# Electron affinity and minimum direct gap in films that contain bismuth

The table holds calculated electron affinity and minimum direct gap. It covers 6 films that contain bismuth. The calculations used PBE in GPAW. The atomic positions and cells were relaxed with PBEsol before this step.

\begin{tabular}{lrrrr}
\hline
crystal & crystal structure & film & electron affinity (eV) & minimum direct gap (eV) \\
\hline
Bi3SbTe3Se3(010) & Cm & 4.2 Å & 3.2 & 1.38 \\
Bi2SeO2(101) & I4/mmm & 11.1 Å & 3.0 & 1.46 \\
CdBiBrO2(010) & P2\_1/m & 6.3 Å & 2.9 & 2.97 \\
NaBiSe2(11-20) & R3m & 7.4 Å & 3.6 & 1.51 \\
NaBiSeS(11-20) & R3m & 6.1 Å & 3.9 & 0.73 \\
Mg5Si5Bi2As8(11-20) & – & 10 Å, Bi at the surface & 4.1 & 0.33 \\
\hline
\end{tabular}

Of all entries, Mg5Si5Bi2As8(11-20) has the largest electron affinity: 4.1 eV. At the other end is CdBiBrO2(010), with 2.9 eV. In most cases a larger minimum direct gap goes with a smaller electron affinity. This is a tendency, not a law. Compare NaBiSe2(11-20) and Bi3SbTe3Se3(010). The minimum direct gap of NaBiSe2(11-20) is larger: 1.51 eV against 1.38 eV. But its electron affinity is larger: 3.6 eV against 3.2 eV.